**Calculated values for point defects in crystals that contain carbon: distance to the site's neighbours and change in volume per atom**

The table that follows gives calculated values of distance to the site's neighbours and change in volume per atom for 12 point defects in crystals that contain carbon. All calculations were run in UPET 0.3.1 with PET-MAD-S 1.6.

| crystal | crystal structure | defect | mean distance to neighbours (Å) | change in volume (%) |
|---|---|---|---|---|
| Cr2AlC | P6_3/mmc | 12.5% In | 2.775 | 1.564 |
| Ti4CN3 | Pm-3m | 12.5% Nb | 2.179 | 1.366 |
| TaVC2 | R-3m | 25% Hf | 2.231 | 1.088 |
| TaMoCN | P3m1 | 12.5% B | 2.253 | 0.702 |
| HfTa3C4 | Pm-3m | B-doped, cell of 32 atoms | 2.254 | 0.539 |
| Ti2NbCN2 | Immm | 10% Mo | 2.192 | 0.347 |
| NbMoCN | R3m | 25% O | 2.334 | 0.311 |
| SiC | P6_3mc | 25% Ni | 1.927 | 0.054 |
| Hf2MoSiC4 | P3m1 | N-doped, cell of 32 atoms | 2.084 | −0.242 |
| Nb6C5 | C2/m | 6.67% O | 2.316 | −0.407 |
| Si3Ge3SnC | Pmm2 | In-doped, cell of 32 atoms | 2.600 | −0.796 |
| VWC2 | Pmm2 | 25% Cr | 2.115 | −1.228 |

The distance to the site's neighbours ranges from 1.927 Å for SiC with 25% Ni to 2.775 Å for Cr2AlC with 12.5% In. Across these crystals, change in volume per atom and distance to the site's neighbours appear to vary independently of one another.